# Data brief: volume per atom and Debye temperature of crystals that contain oxygen

Using SevenNet-0+D3(BJ) in SevenNet 0.13.0, the volume per atom and Debye temperature were calculated for 13 crystals that contain oxygen, and the results are tabulated below.

```
crystal         structure  volume per atom (Å³)  elastic Debye temperature (K)
Li2SnO3            Cmc2_1                  12.0                          374.4
TaNbGa2O8              Cm                  12.7                          447.3
NaLi3Ta2Nb2O12         Cm                  14.8                          259.1
BaSr2MgGe2O8        P-3m1                  14.1                          440.8
Ba2Sr4SnPbO2        P-4m2                  29.2                          207.7
SrHf2PbO6            Imm2                  13.8                          409.4
ZnCd2O3            Cmc2_1                  15.0                          257.5
Mg2HfGeO6              R3                  10.7                          531.2
Ti2SiSnO8            Cmm2                  10.3                          703.8
Ga2CdO4            spinel                  11.7                          405.1
AlInCdO4              R3m                  12.5                          332.4
YScTa2O8               P2                  12.3                          393.1
Mg2ZnCd2HgO6           Cm                  14.3                          276.9
```

Where the volume per atom is larger, the Debye temperature is mostly lower. For BaSr2MgGe2O8 and Li2SnO3 the order is different: BaSr2MgGe2O8 has the larger volume per atom (14.1 Å³ versus 12.0 Å³), while its Debye temperature (440.8 K) is higher than that of Li2SnO3 (374.4 K).